## The mean nearest-neighbour distance, Fermi velocity and density of states near the Fermi level of crystals of three elements

None of the numbers below were measured. The mean nearest-neighbour distance, Fermi velocity and density of states near the Fermi level of these 10 crystals of three elements were calculated with PBE in GPAW. Unlike the other properties, the mean atomic mass needs no calculation beyond simple arithmetic, since it comes straight from the formula.

```
crystal,mean nearest-neighbour distance (Å),mean Fermi velocity (×10⁵ m/s),DOS within 0.2 eV of the Fermi level (states/eV per atom),mean atomic mass (u)
Fe2AsP (P-6m2),2.34,2.71,1.02,54
MoSiC2 (R3m),1.94,3.00,0.41,37
CrWN2 (I4mm),2.02,3.50,0.59,66
TiVC2 (P-6m2),2.10,4.24,0.48,31
AlRu2W (P4/mmm),2.63,4.76,0.59,103
AlSbAs2 (P-4m2),2.58,5.07,0.35,75
ZrTaGe2 (Pmmm),2.71,5.74,0.52,104
HgSbS2 (R-3m),2.83,6.24,0.51,97
Al2PBr (R-3m),2.66,6.39,0.43,41
MgNiBi (half-Heusler),2.71,6.46,0.50,97
```

A higher Fermi velocity mostly comes with a larger mean nearest-neighbour distance. The trend does not hold for CrWN2 and Fe2AsP. With 3.50 ×10⁵ m/s against 2.71 ×10⁵ m/s, CrWN2 is the one whose Fermi velocity is higher, but its mean nearest-neighbour distance is smaller (2.02 Å against 2.34 Å). No crystal in the table exceeds the mean nearest-neighbour distance of HgSbS2, at 2.83 Å, and none falls below that of MoSiC2, at 1.94 Å.